## Calculated minimum direct gaps of crystals of two elements

I used VASP with B3LYP to calculate the minimum direct gaps for 10 crystals of two elements. The table gives the values I obtained. The atomic positions and cell shapes come from a relaxation that I had done before with PBE. The column with the mean atomic mass only depends on the formula, so it is not a calculated result.

```
crystal,structure,minimum direct gap (eV),mean atomic mass (u)
PbS,rock salt,1.5,119.63
GaSb,wurtzite,0.3,95.74
MgTe,rock salt,3.3,75.95
SiSn,Pmma,0.4,73.40
SiGe,P6_3mc,1.4,50.36
Cu2O,Pn-3m,2.4,47.70
GaN,P6_3/mmc,2.8,41.87
ZrO2,Pbcn,6.2,41.07
TiO2,I4_1/amd,4.2,26.62
SiC,zinc blende,6.4,20.05
```

Of all the crystals in the table, SiC has the largest minimum direct gap (6.4 eV) and GaSb the smallest (0.3 eV). Crystals with a higher mean atomic mass mostly have a smaller minimum direct gap, though this is a tendency and not a strict rule.

For PbS and SiSn, the relation is reversed. The mean atomic mass of PbS is higher (119.63 u against 73.40 u), but its minimum direct gap is larger (1.5 eV against 0.4 eV). A further exception in my data is MgTe compared with SiGe. Although the mean atomic mass of MgTe is higher (75.95 u, against 50.36 u for SiGe), its minimum direct gap is larger, at 3.3 eV compared with 1.4 eV. Averaged over the 3 crystals that contain oxygen, the minimum direct gap is 4.3 eV. For the remaining crystals the average is 2.3 eV. Although the mean atomic mass of GaN (41.87 u) hardly differs from that of ZrO2 (41.07 u), the minimum direct gap is 2.8 eV in one case and 6.2 eV in the other.